The following data cover 8 crystals of three elements. Their elastic constant C44, elastic constant C12, Poisson's ratio and density were calculated with PBEsol, using the unnamed code.

| crystal | C44 (GPa) | C12 (GPa) | Poisson's ratio | density (g/cm³) |
|---|---|---|---|---|
| Ti2VC3 (I4/mmm) | 188 | 188.2 | 0.212 | 5.34 |
| CaGeO3 (cubic perovskite) | 136 | 115.8 | 0.230 | 5.11 |
| AlWN2 (P-3m1) | 201 | 178.2 | 0.232 | 10.82 |
| Sc3AlO (Pm-3m) | 73 | 64.8 | 0.234 | 3.62 |
| LiBS2 (I-42d) | 58 | 32.5 | 0.280 | 2.35 |
| GaNi5P (P4/mmm) | 111 | 163.6 | 0.297 | 8.37 |
| Al5PtW2 (P4/mmm) | 82 | 168.3 | 0.317 | 9.66 |
| Fe2CoSn (F-43m) | 111 | 163.7 | 0.335 | 9.41 |

The values of density span the interval between LiBS2, with 2.35 g/cm³, and AlWN2, with 10.82 g/cm³. The densities and elastic constants C12 broadly rise together: crystals with a higher density mostly show a higher elastic constant C12. Compare Al5PtW2 with Ti2VC3: the density is 9.66 g/cm³ for Al5PtW2 and 5.34 g/cm³ for Ti2VC3, so higher for Al5PtW2, whereas the elastic constant C12 of Al5PtW2, 168.3 GPa, is lower than that of Ti2VC3, 188.2 GPa.